# Computed maximum atomic spin moment, volume per atom and formation energy of selected crystals that contain manganese

VASP calculations at the PBE level gave the maximum atomic spin moment, volume per atom and formation energy of 9 crystals that contain manganese shown in the table.

```
crystal       structure  max. spin moment of an atom (μB)  volume per atom (Å³)  formation energy (eV/atom)
MgMnB            P6_222                               2.1                  12.0                       -0.02
K4Mn2Pt7           C2/m                               3.3                  21.9                       -0.01
Mn2BiCl           P-6m2                               4.1                  23.8                        0.11
MnIrSi             Pnma                               3.4                  14.1                       -0.54
VMn2BAs            Cmcm                               2.2                  11.9                       -0.19
Mn3Ge5As6           I-4                               3.2                  20.6                        0.10
Ca3Mn4Si4         I-43m                               1.9                  18.1                       -0.34
Mn10Ga3InFe2         Pm                               2.8                  12.6                        0.11
Mn2CrSi6           C222                               1.2                  11.8                       -0.29
```

Crystals with a larger volume per atom mostly also have a larger maximum atomic spin moment. The trend is broken by Mn3Ge5As6 and MnIrSi. With 20.6 Å³, Mn3Ge5As6 has a larger volume per atom than MnIrSi with 14.1 Å³, but the maximum atomic spin moment of Mn3Ge5As6 (3.2 μB) is smaller than that of MnIrSi (3.4 μB). Mn2BiCl has the largest volume per atom (23.8 Å³) and Mn2CrSi6 the smallest (11.8 Å³).